For 8 crystals that contain oxygen, the density, band gap and mean nearest-neighbour distance come from calculations with rev-vdW-DF2 in VASP. The table collects them.

| crystal | density (g/cm³) | band gap (eV) | mean nearest-neighbour distance (Å) |
|---|---|---|---|
| TiNbPb2O6 (Pmm2) | 8.4 | 0.00 | 2.1174 |
| SnPbBr2O2 (P4mm) | 6.9 | 0.00 | 2.5355 |
| Zn2Ge3Pb3O8 (P4mm) | 6.8 | 0.18 | 2.1243 |
| Cu3Sn5O8 (P4mm) | 5.7 | 0.00 | 2.1177 |
| GaInO2 (Pna2_1) | 5.6 | 0.99 | 1.9837 |
| MgSn2O3 (P4/nmm) | 4.9 | 1.21 | 2.1652 |
| MgSn2O3 (P4mm) | 4.8 | 1.34 | 2.1159 |
| H2O (C222_1) | 1.2 | 4.96 | 1.0775 |

The density and the band gap tend to move in opposite directions. A higher density usually comes with a smaller band gap. An exception to the trend: Zn2Ge3Pb3O8 has a higher density than Cu3Sn5O8 (6.8 g/cm³ against 5.7 g/cm³), but a larger band gap (0.18 eV against 0.00 eV). The mean density is 7.4 g/cm³ for the 3 crystals that contain lead, and 4.4 g/cm³ for the others.